Using GPAW 26.7.0 with HSE06@PBE, the maximum atomic spin moment and maximum gap near the Fermi level were calculated for 17 point defects in crystals that contain oxygen, and the results are gathered in the table. Before these calculations, all structures were relaxed with PBEsol.

| crystal | crystal structure | defect | max. spin moment of an atom (μB) | max. gap near the Fermi level (eV) |
|---|---|---|---|---|
| BaSrHf2O6 | Cmmm | 8.33% N | 0.25 | 2.5 |
| Y2TaNbO8 | C2 | F-doped, cell of 24 atoms | 0.49 | 4.2 |
| Al2O3 | R3m | P-doped, cell of 35 atoms | 0.25 | 1.7 |
| NaRhO2 | R-3m | Rh-on-Na antisite, −3% biaxial strain in the (0001) plane, cell of 28 atoms | 1.41 | 2.7 |
| Zr2WMoO10 | Cm | 5% N | 0.22 | 1.8 |
| CdSeO3 | Pnma | 12.5% Sb | 0.21 | 2.4 |
| ZrHf3O8 | P-42m | Hf vacancy (site 2 of 2), cell of 23 atoms | 0.41 | 3.3 |
| Zn2Sn3O8 | P6_3mc | Zn vacancy (4-fold site), cell of 25 atoms | 0.26 | 2.0 |
| ZrO2 | P4_2/nmc | Zr vacancy, cell of 23 atoms | 0.41 | 3.4 |
| Zr3HfO8 | P-42m | Zr vacancy (site 1 of 2), cell of 23 atoms | 0.41 | 3.2 |
| HfSnO4 | Cm | Sn vacancy (site 2 of 2), cell of 35 atoms | 0.37 | 2.3 |
| SiO2 | Ima2 | 12.5% N | 0.28 | 3.6 |
| GeO2 | P3_221 | 16.7% Bi | 0.19 | 2.6 |
| Ta2O5 | C2/c | 5% N | 0.24 | 2.4 |
| LuTaO4 | C2/c | W-doped, cell of 24 atoms | 0.67 | 3.4 |
| LaYNb2O8 | C2 | Nb vacancy (site 2 of 2), cell of 23 atoms | 0.27 | 3.2 |
| LaNbO4 | C2/c | F-doped, cell of 24 atoms | 0.45 | 4.0 |

The largest maximum atomic spin moment in the table belongs to the Rh-on-Na antisite in NaRhO2 (1.41 μB), and the smallest to GeO2 with 16.7% Bi (0.19 μB). The maximum atomic spin moment and the maximum gap near the Fermi level tend to rise together, with a larger maximum atomic spin moment generally accompanied by a larger maximum gap near the Fermi level. Not every crystal follows this pattern. Compare the Rh-on-Na antisite in NaRhO2 and SiO2 with 12.5% N, whose maximum atomic spin moment values are 1.41 μB and 0.28 μB, respectively. Although the maximum atomic spin moment of the Rh-on-Na antisite in NaRhO2 is larger, its maximum gap near the Fermi level (2.7 eV) is smaller than that of SiO2 with 12.5% N (3.6 eV).